The following table gives the static permittivity and lattice parameter a for 7 crystals of space group P3m1 that contain carbon. The values are results of PBEsol calculations run in Quantum ESPRESSO.

```
crystal,static relative permittivity,a (Å)
HfSiC2,17.99,3.3544
SiC5,7.91,2.7125
GeC5,8.28,2.7663
InSiCN,11.48,3.2463
Si3SnC4,11.34,3.1977
GeC,11.04,3.2241
Si4SnC5,11.23,3.1742
```

- The lattice parameter a and the static permittivity show a broad tendency to go together. Crystals with a larger lattice parameter a mostly also have a higher static permittivity.
- The trend does not hold for all pairs. The lattice parameter a of GeC is larger than that of Si3SnC4 (3.2241 Å against 3.1977 Å), but its static permittivity is lower (11.04 against 11.34).
- The lattice parameter a ranges from 2.7125 Å for SiC5 to 3.3544 Å for HfSiC2.